### Computed minimum direct gaps for crystals of space group Amm2

The table below lists the minimum direct gaps of 8 crystals of space group Amm2, as calculated with mBJ in VASP. Structural relaxation had been carried out in advance with PBE, and the resulting geometries were used as given. The column for mean atomic mass requires no calculation, since it is determined by the formula.

| crystal | mean atomic mass (u) | minimum direct gap (eV) |
|---|---|---|
| KHf2BiO6 | 70 | 5.0 |
| Sr2ZrSnO6 | 48 | 4.0 |
| KLaZr2O6 | 46 | 3.7 |
| Zr3TiO8 | 37 | 3.7 |
| KLaHf2O6 | 63 | 3.7 |
| HfTiPb2O6 | 74 | 3.5 |
| KLaTi2O6 | 37 | 3.4 |
| AlIn3As4 | 84 | 0.7 |

The values of minimum direct gap and mean atomic mass do not appear to be related in any systematic way here. The minimum direct gap ranges from 0.7 eV for AlIn3As4 to 5.0 eV for KHf2BiO6.